The volume per atom, formation energy and band gap shown for these 6 crystals of space group R-3 come from PBEsol calculations run in the unnamed plane-wave code. The column of mean atomic mass is taken from the formula of each crystal.

| crystal | volume per atom (Å³) | formation energy (eV/atom) | band gap (eV) | mean atomic mass (u) |
|---|---|---|---|---|
| TaV6N7 | 8.85 | -1.1716 | 0.00 | 41.8 |
| SiPbB2O6 | 10.37 | -2.3048 | 4.44 | 35.3 |
| GePbB2O6 | 11.03 | -2.0061 | 3.70 | 39.7 |
| SnPbB2O6 | 12.09 | -2.0206 | 3.26 | 44.4 |
| AgBiO3 | 14.43 | -0.5994 | 0.00 | 73.0 |
| CuAu5Sn6 | 21.88 | -0.1837 | 0.00 | 146.7 |

As a rule, the band gap is smaller where the formation energy is higher, with some exceptions. GePbB2O6 runs against this: its formation energy is higher than that of SnPbB2O6 (-2.0061 eV/atom against -2.0206 eV/atom), yet its band gap is larger (3.70 eV against 3.26 eV). The 3 crystals that contain lead have a mean band gap of 3.80 eV. The others average 0.00 eV. Calculations with PBEsol usually give band gaps smaller than the measured ones.